We report calculated band gap on the k-point mesh and volume per atom for 10 crystals of space group I-42d. Calculations used PBE+U in VASP. Zero stands for any gap under 0.1 eV. The mean atomic mass is not a calculated quantity. It follows directly from the chemical formula.

| crystal | mean atomic mass (u) | gap on the k-point mesh (eV) | volume per atom (Å³) |
|---|---|---|---|
| GdGaBi2 | 161 | 0.0 | 28.6 |
| La2EuTe4 | 134 | 1.2 | 33.2 |
| Nd2EuSe4 | 108 | 1.4 | 26.3 |
| Pr2EuS4 | 80 | 1.4 | 23.6 |
| Cs5Fe3O6 | 66 | 2.2 | 24.1 |
| Rb5FeCo2O6 | 50 | 1.9 | 20.4 |
| MnBi2F12 | 47 | 1.2 | 18.6 |
| V2CdF12 | 29 | 3.2 | 17.0 |
| FeAs2F12 | 29 | 3.0 | 14.9 |
| MnAs2F12 | 29 | 3.9 | 15.3 |

MnAs2F12 has the largest band gap on the k-point mesh in the table (3.9 eV), and GdGaBi2 has the smallest band gap on the k-point mesh (0.0 eV). In most cases the band gap on the k-point mesh is smaller where the mean atomic mass is higher. Compared with MnBi2F12, Nd2EuSe4 has a higher mean atomic mass (108 u against 47 u), while its band gap on the k-point mesh is larger (1.4 eV against 1.2 eV).